Record of degrees of spin polarisation near the Fermi level for crystals of space group P4mm

For 9 crystals of space group P4mm, the degrees of spin polarisation near the Fermi level were calculated with RPBE using GPAW 26.7.0. The results are tabulated below. The calculations started from structures already relaxed with PBEsol. Unlike the other columns, the mean atomic mass followed directly from the formula.

| crystal | degree of spin polarisation (%) | mean atomic mass (u) |
|---|---|---|
| CoNiCu2 | 53 | 61.2 |
| CoCu2Pt | 41 | 95.3 |
| ScTaFeRu | 38 | 95.7 |
| MgFeCuMo | 32 | 59.9 |
| Mn3In2Ru3C2 | 26 | 72.2 |
| Ti3Ta2Co4Cu | 25 | 80.5 |
| Mn3Fe3Sn2 | 13 | 71.2 |
| AlCoCu2 | 12 | 53.3 |
| Mn3Rh3Sn2 | 2 | 88.9 |

The highest degree of spin polarisation near the Fermi level in the table was found for CoNiCu2, at 53 %. The lowest degree of spin polarisation near the Fermi level was that of Mn3Rh3Sn2, at 2 %. No clear relation between the mean atomic mass and the degree of spin polarisation near the Fermi level was seen in this table. Mean degree of spin polarisation near the Fermi level: 14 % for the 3 crystals that contain manganese, 34 % for the others.